Distance to the site's neighbours, substitution energy and change in volume per atom in cadmium-doped crystals

Here are 8 cadmium-doped crystals, each with its distance to the site's neighbours, substitution energy and change in volume per atom. None of these numbers is measured. They come from SevenNet-l3i5+D3(BJ) calculations that I ran in SevenNet 0.13.0.

```
crystal     crystal structure                      defect  mean distance to neighbours (Å)  substitution energy (eV)  change in volume (%)
InSe                 P6_3/mmc  Cd-doped, cell of 32 atoms                             2.69                      0.49                   0.2
Al2Ga3InN6               P3m1  Cd-doped, cell of 48 atoms                             2.17                      3.14                   1.5
GaAlN2                    R3m  Cd-doped, cell of 28 atoms                             2.21                      5.18                   3.5
SrCO3                    R-3c  Cd-doped, cell of 40 atoms                             2.37                      4.85                  -2.7
GaIn3S4                  P3m1  Cd-doped, cell of 32 atoms                             2.60                      0.72                  -0.1
Sc2Ga2InN5                R3m  Cd-doped, cell of 40 atoms                             2.31                      1.84                   1.4
InGaZnO4                  R3m  Cd-doped, cell of 28 atoms                             2.17                      3.55                   3.5
Ga2In2Se3S               P3m1  Cd-doped, cell of 32 atoms                             2.68                      0.59                   1.6
```

The distance to the site's neighbours and the substitution energy largely move against each other: the larger the one, the lower the other, as a rule. The rule does not hold for Cd-doped SrCO3 compared with Cd-doped Al2Ga3InN6. Its distance to the site's neighbours is larger (2.37 Å versus 2.17 Å), but its substitution energy is higher (4.85 eV versus 3.14 eV). If I separate the 3 crystals that contain nitrogen from the others, their mean distance to the site's neighbours comes to 2.23 Å, compared with 2.50 Å.